This page gathers mean nearest-neighbour distance and lattice parameter c for 11 crystals with the rutile structure. None of these numbers are measured. They come from CHGNet 0.3.0 calculations run in the chgnet package. The mean atomic mass in the table is not a calculated result. It follows directly from the formula.

```json
[
  {"crystal": "MnF2", "mean atomic mass (u)": 31.0, "mean nearest-neighbour distance (Å)": 2.14, "c (Å)": 3.3418},
  {"crystal": "NiF2", "mean atomic mass (u)": 32.2, "mean nearest-neighbour distance (Å)": 2.02, "c (Å)": 3.1139},
  {"crystal": "FeF2", "mean atomic mass (u)": 31.3, "mean nearest-neighbour distance (Å)": 2.02, "c (Å)": 3.3654},
  {"crystal": "MgH2", "mean atomic mass (u)": 8.8, "mean nearest-neighbour distance (Å)": 1.93, "c (Å)": 2.9794},
  {"crystal": "SnO2", "mean atomic mass (u)": 50.2, "mean nearest-neighbour distance (Å)": 2.09, "c (Å)": 3.2327},
  {"crystal": "PbO2", "mean atomic mass (u)": 79.7, "mean nearest-neighbour distance (Å)": 2.21, "c (Å)": 3.4280},
  {"crystal": "PdO2", "mean atomic mass (u)": 46.1, "mean nearest-neighbour distance (Å)": 2.02, "c (Å)": 3.2229},
  {"crystal": "IrO2", "mean atomic mass (u)": 74.7, "mean nearest-neighbour distance (Å)": 1.98, "c (Å)": 3.1980},
  {"crystal": "RuSe2", "mean atomic mass (u)": 86.3, "mean nearest-neighbour distance (Å)": 2.47, "c (Å)": 3.9448},
  {"crystal": "CeO2", "mean atomic mass (u)": 57.4, "mean nearest-neighbour distance (Å)": 2.24, "c (Å)": 3.6411},
  {"crystal": "NbO2", "mean atomic mass (u)": 41.6, "mean nearest-neighbour distance (Å)": 2.02, "c (Å)": 2.9276}
]
```

Crystals with a larger lattice parameter c tend to have a larger mean nearest-neighbour distance as well, though not in every case. An example that breaks the pattern: IrO2 (lattice parameter c 3.1980 Å, mean nearest-neighbour distance 1.98 Å) and NbO2 (lattice parameter c 2.9276 Å, mean nearest-neighbour distance 2.02 Å). Although the lattice parameter c of IrO2 is larger, its mean nearest-neighbour distance is smaller. The lattice parameter c ranges from 2.9276 Å for NbO2 up to 3.9448 Å for RuSe2.